## Crystals of space group P-31m: density and mean nearest-neighbour distance

The density and mean nearest-neighbour distance shown here for 11 crystals of space group P-31m are calculated values. CP2K was used, with LDA as the method.

| crystal | density (g/cm³) | mean nearest-neighbour distance (Å) |
|---|---|---|
| NiP2O6 | 4.898 | 1.73 |
| AsI3 | 5.312 | 2.84 |
| SbI3 | 5.333 | 3.01 |
| MgZnTe2 | 5.899 | 2.89 |
| BiI3 | 6.029 | 3.07 |
| CdAs2O6 | 6.054 | 1.89 |
| GeSn2Se6 | 6.069 | 2.60 |
| MgZn5Te6 | 6.684 | 2.83 |
| PbAs2O6 | 6.774 | 1.92 |
| PbSb2O6 | 7.050 | 2.07 |
| Zr10SiSb6As | 8.018 | 2.79 |

The highest density in the table is found for Zr10SiSb6As (8.018 g/cm³), the lowest for NiP2O6 (4.898 g/cm³). Between density and mean nearest-neighbour distance, no clear connection can be made out for these crystals. Although the density is nearly the same for BiI3 (6.029 g/cm³) and CdAs2O6 (6.054 g/cm³), their mean nearest-neighbour distance is not: 3.07 Å for BiI3, 1.89 Å for CdAs2O6.

Densities from LDA are usually slightly too high, since the volumes it gives are slightly smaller than the measured ones.